### Calculated band gaps of crystals of space group C2 that contain oxygen

For this exercise we took 11 crystals of space group C2 that contain oxygen and calculated their band gaps with SCAN, using GPAW 26.7.0. The results are in the table. We did not relax the structures in this step. They had already been relaxed with PBE. The mean atomic mass depended only on the formula, so it was not part of the calculated results.

```
crystal     mean atomic mass (u)  band gap (eV)
Ti2GeO6                       29           4.21
Li2TaNbO6                     38           4.30
NaLiTaNbO6                    40           4.33
Na2TaNbO6                     42           4.35
TiGe2O6                       32           4.53
Li4ZrHfO6                     33           4.66
GeC2O6                        21           4.72
Hf2GeO6                       58           4.79
Zr2GeO6                       39           4.91
Si2GeO6                       25           5.20
HfSi2O6                       37           5.53
```

Of all the crystals, HfSi2O6 had the largest band gap (5.53 eV), while Ti2GeO6 had the smallest (4.21 eV). Sorting the crystals by band gap did not put the mean atomic mass in any clear order. It was also useful to average by group. For the 3 crystals that contain niobium, the mean band gap came to 4.33 eV, compared with 4.82 eV for the remaining crystals.